Calculated density of states near the Fermi level and net spin moment per atom of films with (001) faces

Below, 7 films with (001) faces are compared by their density of states near the Fermi level and net spin moment per atom. Every entry is a calculated result, obtained with PBEsol in FLEUR. The structures were not relaxed at the level used here. They were relaxed beforehand with PBE.

<table>
<tr><th>crystal</th><th>crystal structure</th><th>film</th><th>DOS within 0.2 eV of the Fermi level (states/eV per atom)</th><th>net moment per atom (μB)</th></tr>
<tr><td>MgNiO2(001)</td><td>–</td><td>8 Å, Mg at the surface</td><td>0.18</td><td>0.46</td></tr>
<tr><td>FeWMo(001)</td><td>–</td><td>13 Å, W at the surface</td><td>0.87</td><td>0.67</td></tr>
<tr><td>Ni(001)</td><td>fcc</td><td>7.0 Å</td><td>1.86</td><td>0.69</td></tr>
<tr><td>FeNiCu3(001)</td><td>–</td><td>11 Å, Fe at the surface</td><td>0.74</td><td>0.69</td></tr>
<tr><td>Fe5Ru2(001)</td><td>–</td><td>10 Å, Ru at the surface</td><td>1.00</td><td>1.83</td></tr>
<tr><td>NdO(001)</td><td>rock salt</td><td>5.0 Å</td><td>6.35</td><td>1.95</td></tr>
<tr><td>Fe(001)</td><td>bcc</td><td>14.2 Å</td><td>1.17</td><td>2.41</td></tr>
</table>

The net spin moment per atom and the density of states near the Fermi level tend to increase together. The tendency does not hold for Fe5Ru2(001) and Ni(001). Of the two, Fe5Ru2(001) has the larger net spin moment per atom, at 1.83 μB compared with 0.69 μB. Its density of states near the Fermi level, however, is lower: 1.00 states/eV per atom compared with 1.86 states/eV per atom. The mean net spin moment per atom is 0.61 μB for the 3 crystals that contain nickel. It is 1.72 μB for all other crystals in the table. The net spin moment per atom ranges from 0.46 μB for MgNiO2(001) to 2.41 μB for Fe(001).